### Minimum direct gap, ionisation energy and electron affinity of films that contain tellurium

The table lists minimum direct gap, ionisation energy and electron affinity for 9 films that contain tellurium. All values were calculated with PW91 in VASP 6.6.1. The structures used here had earlier been relaxed with PBEsol.

| crystal | crystal structure | film | minimum direct gap (eV) | ionisation energy (eV) | electron affinity (eV) |
|---|---|---|---|---|---|
| CdHgTeS(11-20) | P3m1 | 4.4 Å | 1.97 | 5.550 | 3.6 |
| MgZnTe2(11-20) | R3m | 11.0 Å | 1.98 | 5.495 | 3.5 |
| ZnTe(110) | zinc blende | 10.7 Å | 1.77 | 5.169 | 3.4 |
| SnPb4TeSe4(11-20) | R3m | 4.3 Å | 1.32 | 4.649 | 3.4 |
| Ge2SnTe2Se(010) | Cm | 10.4 Å | 0.61 | 4.582 | 4.2 |
| AgInTe2(11-20) | R3m | 8.8 Å | 0.50 | 4.579 | 4.4 |
| Sn2TeS(11-20) | R-3m | 8.5 Å | 0.74 | 4.521 | 3.9 |
| Lu2Tl5Bi3Te10(11-20) | – | 11 Å, Lu at the surface | 0.77 | 4.474 | 4.0 |
| SrTe(110) | rock salt | 9.4 Å | 1.90 | 4.276 | 2.6 |

Crystals with a larger minimum direct gap mostly have a smaller electron affinity. The trend does not hold for CdHgTeS(11-20) and SnPb4TeSe4(11-20). Although the minimum direct gap of CdHgTeS(11-20) is larger (1.97 eV versus 1.32 eV), its electron affinity is larger (3.6 eV versus 3.4 eV). The largest minimum direct gap in the table belongs to MgZnTe2(11-20), at 1.98 eV, and the smallest to AgInTe2(11-20), at 0.50 eV. Split by whether they contain tin, the crystals differ in mean minimum direct gap: 0.89 eV for those 3, 1.48 eV for the others.